## Lattice parameter c and mean nearest-neighbour distance of crystals of space group Ibam

For 11 crystals of space group Ibam I ran PBE calculations in the unnamed plane-wave code to get the lattice parameter c and mean nearest-neighbour distance. The values are in the table. I took the mean atomic mass from the formula, not from the calculations.

| crystal | mean atomic mass (u) | c (Å) | mean nearest-neighbour distance (Å) |
|---|---|---|---|
| Na3LiO2 | 18.0 | 5.86 | 2.165 |
| ZnSiO3 | 28.3 | 5.53 | 1.700 |
| K2MnS2 | 39.5 | 6.30 | 2.742 |
| K2TiAs2 | 55.2 | 6.55 | 2.847 |
| Rb2MnS2 | 58.0 | 6.42 | 2.820 |
| LiAg3O2 | 60.4 | 5.74 | 2.099 |
| Lu2Ni3Si5 | 66.6 | 5.61 | 2.384 |
| Lu2Co3Si5 | 66.7 | 5.45 | 2.376 |
| Cs2MnS2 | 77.0 | 6.53 | 2.896 |
| Lu2Ru3Si5 | 79.4 | 5.54 | 2.500 |
| K2PbAs2 | 87.0 | 7.27 | 3.011 |

The lattice parameter c runs from 5.45 Å for Lu2Co3Si5 up to 7.27 Å for K2PbAs2. On the whole the lattice parameter c goes up with the mean nearest-neighbour distance, with some exceptions. Compare Lu2Ru3Si5 and Na3LiO2. The mean nearest-neighbour distance of Lu2Ru3Si5 is larger (2.500 Å against 2.165 Å), and still its lattice parameter c is smaller (5.54 Å against 5.86 Å). I split the table: the 3 crystals that contain potassium average 6.71 Å in lattice parameter c, the remaining ones 5.83 Å.